For 10 crystals that contain zirconium, we calculated the elastic constant C12 and Poisson's ratio with PET-OMat-S+D3(BJ), using UPET, and gathered the results in the table.

```
crystal            C12 (GPa)  Poisson's ratio
ZrHf2Se2S4 (P3m1)       29.9             0.22
ZrHfS4 (P-3m1)          28.9             0.22
Zr2HfSeS5 (P3m1)        30.1             0.22
ZrHfS4 (P3m1)           32.3             0.24
ZrVSnS6 (P3m1)          34.4             0.24
ZrSn2Se2S4 (P3m1)       36.8             0.26
ZrHfSnSe6 (P312)        34.6             0.26
ZrPt3S8 (P-3m1)         48.6             0.27
ZrSn3Se8 (P-3m1)        38.3             0.30
ZrSiC2 (P6_3mc)        105.0             0.36
```

The Poisson's ratio generally follows the elastic constant C12. Crystals with a higher elastic constant C12 mostly show a higher Poisson's ratio, even if not all of them do. ZrPt3S8 and ZrSn3Se8 go against this trend. ZrPt3S8 has the higher elastic constant C12 (48.6 GPa against 38.3 GPa), yet its Poisson's ratio is lower, at 0.27 against 0.30.